### A comparison of mean nearest-neighbour distance and density among crystals of space group P3m1 that contain sulfur

For 10 crystals of space group P3m1 that contain sulfur, the mean nearest-neighbour distance and density were calculated with PET-MAD-S 1.6+D3(BJ) using UPET 0.3.1, and the results are collected in the following table. The column for the mean atomic mass requires no calculation, as its values are determined by the chemical formula alone.

```
crystal,mean nearest-neighbour distance (Å),density (g/cm³),mean atomic mass (u)
WMoTe2S2,2.519,7.8,99.9
In4TeSeS2,2.636,5.2,91.2
Mo2TeSe2S,2.522,6.7,84.9
Ga2In2TeSeS2,2.553,5.0,80.0
Mo4Se5S3,2.467,6.2,72.9
Mo4Se3S5,2.445,5.7,65.1
Zn3Se2S,2.379,5.0,64.4
TiSn3SeS7,2.543,4.4,58.9
Ga3InS4,2.381,4.2,56.5
Ca3Se2S,2.903,3.5,51.7
```

The two ends of the range in mean nearest-neighbour distance are marked by Ca3Se2S, with 2.903 Å, and by Zn3Se2S, with 2.379 Å. Within this set, the mean nearest-neighbour distance of a crystal gives little indication of its density.